Computed density and lattice parameter a for crystals of space group P4mm that contain oxygen

Runs in UPET 0.3.1 with PET-OMAD-S+D3(BJ) gave the density and lattice parameter a of the 6 crystals of space group P4mm that contain oxygen listed in the table. The mean atomic mass in the table was not calculated in these runs. It follows from the formula.

```
crystal    mean atomic mass (u)  density (g/cm³)  a (Å)
PbZrO3                     69.3            8.172   4.09
CaTi2PbO6                  43.9            6.266   3.83
MgSnO3                     38.2            4.730   3.72
ZrTiPb2O6                  64.9            8.262   3.97
MgGeO3                     29.0            4.343   3.47
KNbO3                      36.0            4.763   3.95
```

Crystals with a higher density mostly had a larger lattice parameter a as well. CaTi2PbO6 and KNbO3 were one exception. Although CaTi2PbO6 had the higher density (6.266 g/cm³, against 4.763 g/cm³ for KNbO3), its lattice parameter a of 3.83 Å was smaller than the 3.95 Å of KNbO3.

Averaged over the 3 crystals that contain lead, the lattice parameter a was 3.96 Å, against 3.71 Å for the rest. The lattice parameter a ranged from 3.47 Å for MgGeO3 up to 4.09 Å for PbZrO3.